# The maximum shift of a host atom and density of states near the Fermi level of hydrogen interstitials

We consider here 14 hydrogen interstitials, whose maximum shift of a host atom and density of states near the Fermi level were computed with r2SCAN+rVV10 in the unnamed plane-wave code and are listed in the table that follows.

| crystal | crystal structure | defect | max. shift of a host atom (Å) | DOS within 0.4 eV of the Fermi level (states/eV per atom) |
|---|---|---|---|---|
| Sn2TeSeS2 | P3m1 | H interstitial, cell of 37 atoms | 0.294 | 0.22 |
| Zr4HfC2N3 | R3m | H interstitial, cell of 31 atoms | 0.106 | 0.24 |
| TiNbAl6 | C2/m | H interstitial, cell of 25 atoms | 0.069 | 0.24 |
| AlCu | P4/mmm | H interstitial, cell of 33 atoms | 0.278 | 0.28 |
| HfTi4N5 | R-3m | H interstitial, cell of 41 atoms | 0.152 | 0.37 |
| TaS2 | R3m | H interstitial, cell of 25 atoms | 0.044 | 0.41 |
| CuPd2Sn | Pmmm | H interstitial, cell of 33 atoms | 0.025 | 0.42 |
| NbMoN2 | P-6m2 | H interstitial, cell of 37 atoms | 0.062 | 0.43 |
| NaFeAs | P4/nmm | H interstitial, cell of 25 atoms | 0.178 | 0.47 |
| TiMo8 | I4/mmm | H interstitial, cell of 28 atoms | 0.067 | 0.52 |
| VIr3 | Cu3Au type | H interstitial, cell of 33 atoms | 0.100 | 0.58 |
| PdF5 | C2/c | H interstitial, cell of 37 atoms | 0.350 | 0.73 |
| TaNbCo6 | P-6m2 | H interstitial, cell of 25 atoms | 0.033 | 0.81 |
| TiCo6Mo | P-6m2 | H interstitial, cell of 25 atoms | 0.118 | 0.83 |

As far as these crystals are concerned, the maximum shift of a host atom and the density of states near the Fermi level seem to vary independently. The density of states near the Fermi level is highest for the H interstitial in TiCo6Mo, with 0.83 states/eV per atom, and lowest for the H interstitial in Sn2TeSeS2, with 0.22 states/eV per atom.